## Change in volume per atom and distance to the site's neighbours for a set of point defects in crystals that contain sulfur

Here you will find 11 point defects in crystals that contain sulfur with their change in volume per atom and distance to the site's neighbours, each value calculated using GFN1-xTB as implemented in tblite.

```json
[
  {"crystal": "WMoSe3S", "crystal structure": "P3m1", "defect": "Bi-doped, cell of 24 atoms", "change in volume (%)": 3.034, "mean distance to neighbours (Å)": 2.994},
  {"crystal": "W4Se7S", "crystal structure": "Pm", "defect": "14.3% Bi", "change in volume (%)": 2.227, "mean distance to neighbours (Å)": 2.891},
  {"crystal": "Mo4Se3S5", "crystal structure": "Pm", "defect": "10% Cl", "change in volume (%)": 1.836, "mean distance to neighbours (Å)": 2.828},
  {"crystal": "ZrSeS", "crystal structure": "Imma", "defect": "Cl-doped, cell of 24 atoms", "change in volume (%)": 0.780, "mean distance to neighbours (Å)": 2.830},
  {"crystal": "TaW2MoS8", "crystal structure": "P-6m2", "defect": "Te-doped, cell of 36 atoms", "change in volume (%)": 0.577, "mean distance to neighbours (Å)": 2.744},
  {"crystal": "W4Se5S3", "crystal structure": "P3m1", "defect": "20% Cl", "change in volume (%)": 0.550, "mean distance to neighbours (Å)": 2.690},
  {"crystal": "PtS", "crystal structure": "P4_2/mmc", "defect": "6.25% As, −0.75% biaxial strain in the (001) plane", "change in volume (%)": 0.410, "mean distance to neighbours (Å)": 2.376},
  {"crystal": "NbMoS4", "crystal structure": "Pmma", "defect": "Ta-doped, cell of 24 atoms", "change in volume (%)": -0.434, "mean distance to neighbours (Å)": 2.453},
  {"crystal": "WMoS4", "crystal structure": "P-6m2", "defect": "Nb-doped, +3% biaxial strain in the (0001) plane, cell of 24 atoms", "change in volume (%)": -0.600, "mean distance to neighbours (Å)": 2.434},
  {"crystal": "NbW2MoS8", "crystal structure": "P-6m2", "defect": "P-doped, cell of 36 atoms", "change in volume (%)": -1.534, "mean distance to neighbours (Å)": 2.526},
  {"crystal": "MoSeS", "crystal structure": "R3m", "defect": "25% Sb", "change in volume (%)": -5.258, "mean distance to neighbours (Å)": 2.794}
]
```

By and large, the change in volume per atom and the distance to the site's neighbours rise together here: where the change in volume per atom is larger, the distance to the site's neighbours is usually larger too. Compare PtS with 6.25% As with MoSeS with 25% Sb. The change in volume per atom is 0.410 % for PtS with 6.25% As and -5.258 % for MoSeS with 25% Sb, so PtS with 6.25% As has the larger change in volume per atom. Even so, its distance to the site's neighbours is smaller: 2.376 Å against 2.794 Å.

At 2.994 Å, Bi-doped WMoSe3S tops the table in distance to the site's neighbours, while PtS with 6.25% As sits at the bottom with 2.376 Å. Averaged over the 6 crystals that contain selenium, the distance to the site's neighbours is 2.838 Å, compared with 2.507 Å for the rest.